**Calculated substitution energy, distance to the site's neighbours and change in volume per atom for point defects in crystals that contain zinc**

Using UPET 0.3.1 with PET-OMat-S+D3(BJ), the substitution energy, distance to the site's neighbours and change in volume per atom were calculated for 10 point defects in crystals that contain zinc, and the results are collected in the table below.

```
crystal	crystal structure	defect	substitution energy (eV)	mean distance to neighbours (Å)	change in volume (%)
MgZnGeSnO6	R3	Cd-doped, cell of 40 atoms	4.0	2.2759	2.50
MgZn3SeS3	R3m	In-doped, cell of 32 atoms	1.1	2.4965	1.69
Zn2Hg2SeS3	P3m1	Cd-doped, cell of 48 atoms	0.1	2.5834	1.01
ZnS	zinc blende	Mo-doped, cell of 32 atoms	3.1	2.3774	0.53
NbZn2BiN4	Pm	Pb-doped, −0.75% biaxial strain in the (010) plane, cell of 32 atoms	0.3	2.4666	-0.11
ScZnAlO4	R3m	Cu-doped, cell of 28 atoms	2.7	1.9810	-0.26
MgZnH4O4	C2/m	Ga-doped, cell of 40 atoms	3.4	2.0271	-0.29
MgZn2S3	R3m	Cu-doped, cell of 24 atoms	1.7	2.3081	-0.72
Zn3In2S6	P3m1	Cu-doped, cell of 33 atoms	0.7	2.2941	-0.78
MgZn5Te3S3	Pm	Cu-doped, cell of 24 atoms	1.0	2.4640	-1.42
```

Crystals with a larger distance to the site's neighbours mostly have a lower substitution energy, although this is a tendency and not a strict rule. Cd-doped MgZnGeSnO6 and Cu-doped ScZnAlO4 go against this tendency. Cd-doped MgZnGeSnO6 has the larger distance to the site's neighbours of the two (2.2759 Å against 1.9810 Å), but its substitution energy (4.0 eV) is higher than that of Cu-doped ScZnAlO4 (2.7 eV). Among these crystals, the distance to the site's neighbours is largest for Cd-doped Zn2Hg2SeS3 (2.5834 Å) and smallest for Cu-doped ScZnAlO4 (1.9810 Å). With 2.2759 Å and 2.2941 Å, Cd-doped MgZnGeSnO6 and Cu-doped Zn3In2S6 are very close in distance to the site's neighbours. Their substitution energy, however, is 4.0 eV for Cd-doped MgZnGeSnO6 and 0.7 eV for Cu-doped Zn3In2S6. A mean distance to the site's neighbours of 2.0947 Å is found for the 3 crystals that contain oxygen, while the other crystals have a mean of 2.4272 Å. The defect energies are for neutral defects, with atoms exchanged with the pure elements.